### Calculated density and lattice parameter c of crystals of space group I4/m that contain nitrogen

The density and lattice parameter c in this table belong to 6 crystals of space group I4/m that contain nitrogen and result from calculations with optB88-vdW in SIESTA 5.4.2.

```
crystal  density (g/cm³)  c (Å)
ZrW4N5             13.54   4.47
ZrHf4N5            12.26   4.56
ZrTi4N5             5.73   4.35
Sc4GaN5             4.72   4.49
YSc4N5              4.62   4.61
Sc4AlN5             4.19   4.47
```

In this table the lattice parameter c does not follow the density in any clear way. The density ranges from 4.19 g/cm³ for Sc4AlN5 up to 13.54 g/cm³ for ZrW4N5. Split the table into the 3 crystals that contain zirconium and the rest. The mean density is 10.51 g/cm³ in the first group and 4.51 g/cm³ in the second.